Transverse speed of sound, lattice parameter a and density of states near the Fermi level across crystals with the rock-salt structure

The table lists transverse speed of sound, lattice parameter a and density of states near the Fermi level for 16 crystals with the rock-salt structure, calculated with PBE in the unnamed plane-wave code.

| crystal | transverse speed of sound (km/s) | a (Å) | DOS within 0.2 eV of the Fermi level (states/eV per atom) |
|---|---|---|---|
| HfC | 3.798 | 4.651 | 0.14 |
| NbP | 3.538 | 5.072 | 0.75 |
| CrN | 4.066 | 4.144 | 1.17 |
| SnSb | 1.944 | 6.190 | 0.47 |
| InAs | 1.949 | 5.748 | 0.61 |
| InP | 2.513 | 5.538 | 0.56 |
| ScN | 6.033 | 4.511 | 0.02 |
| LaS | 2.701 | 5.882 | 0.59 |
| ScS | 3.895 | 5.217 | 0.54 |
| VC | 6.118 | 4.155 | 0.57 |
| SiC | 7.027 | 4.055 | 0.15 |
| HfN | 3.357 | 4.548 | 0.31 |
| NbC | 5.105 | 4.485 | 0.37 |
| YS | 3.067 | 5.530 | 0.47 |
| CdTe | 1.647 | 6.125 | 0.44 |
| SnP | 2.589 | 5.592 | 0.33 |

Transverse speed of sound and lattice parameter a tend to move in opposite directions: where transverse speed of sound is higher, lattice parameter a is usually smaller. ScS and HfN go against this tendency. ScS has the higher transverse speed of sound (3.895 km/s against 3.357 km/s), yet its lattice parameter a is larger: 5.217 Å against 4.548 Å. The same break in the trend shows for ScN and CrN. The transverse speed of sound of ScN is higher, 6.033 km/s against 4.066 km/s, while its lattice parameter a (4.511 Å) is larger than that of CrN (4.144 Å).